For 10 crystals that contain aluminium we calculated the mean nearest-neighbour distance and density with PBEsol in VASP. The values are set out in the following table. The mean atomic mass is derived from the formula, not from the calculations.

\begin{tabular}{lrrr}
\hline
crystal & mean nearest-neighbour distance (Å) & mean atomic mass (u) & density (g/cm³) \\
\hline
HfAl (Pmma) & 2.900 & 102.74 & 9.3 \\
La2AlBiO6 (P4/mmm) & 2.115 & 60.98 & 7.3 \\
Sc2AlIn3N6 (Pmm2) & 2.200 & 45.45 & 6.6 \\
AlIn2Cu3O6 (P-3m1) & 1.901 & 45.27 & 6.1 \\
HfAl8Co4 (I4/mmm) & 2.501 & 48.47 & 6.0 \\
Al3GaIn4N8 (P3m1) & 1.972 & 45.13 & 5.8 \\
AlGaIn4As5P (Cm) & 2.525 & 80.13 & 5.2 \\
Al2In3Sb4P (R3m) & 2.668 & 91.64 & 5.0 \\
Sc2AlAs3 (P-6m2) & 2.694 & 56.94 & 4.8 \\
Al7BN8 (P3m1) & 1.825 & 19.48 & 3.3 \\
\hline
\end{tabular}

The data suggest that the mean atomic mass is generally higher for crystals with a larger mean nearest-neighbour distance. Compare HfAl8Co4 with La2AlBiO6: mean nearest-neighbour distance 2.501 Å against 2.115 Å, mean atomic mass 48.47 u against 60.98 u. Here the larger mean nearest-neighbour distance comes with a lower mean atomic mass, contrary to the tendency. Al2In3Sb4P and Sc2AlAs3 have nearly the same mean nearest-neighbour distance (2.668 Å and 2.694 Å) but clearly different mean atomic masses (91.64 u and 56.94 u). The largest mean nearest-neighbour distance belongs to HfAl (2.900 Å) and the smallest to Al7BN8 (1.825 Å).